# Band gap and effective electron mass of crystals of space group R3 that contain oxygen

Below you'll find band gap and effective electron mass of 8 crystals of space group R3 that contain oxygen, as calculated with vdW-DF in SIESTA. Structures came from an earlier relaxation with PBEsol. Unlike the other columns, the mean atomic mass follows from the formula alone.

\begin{tabular}{lrrr}
\hline
crystal & band gap (eV) & mean atomic mass (u) & electron mass (mₑ) \\
\hline
Li2TaAsO6 & 2.8 & 37 & 0.720 \\
Li2TaSbO6 & 3.1 & 41 & 0.692 \\
NaLiBi2O6 & 0.6 & 54 & 0.540 \\
Al2Ga5BiO12 & 2.2 & 40 & 0.472 \\
ScAlGaInO6 & 3.3 & 35 & 0.362 \\
ScAl2Ga5O12 & 3.6 & 32 & 0.324 \\
YAl2Ga5O12 & 3.2 & 34 & 0.307 \\
LaAl2Ga5O12 & 2.8 & 37 & 0.301 \\
\hline
\end{tabular}

ScAl2Ga5O12 has the largest band gap here (3.6 eV), and NaLiBi2O6 the smallest (0.6 eV). Crystals with a larger band gap mostly have a lower mean atomic mass, though not in every case. Compare Li2TaSbO6 with Li2TaAsO6: Li2TaSbO6 has the larger band gap, 3.1 eV against 2.8 eV, while its mean atomic mass of 41 u is higher than the 37 u of Li2TaAsO6. For the 5 entries that contain gallium, the mean band gap comes to 3.0 eV. The remaining crystals average 2.2 eV. Going down the group in ScAl2Ga5O12 3.6 eV, YAl2Ga5O12 3.2 eV, LaAl2Ga5O12 2.8 eV, the band gap falls at every step.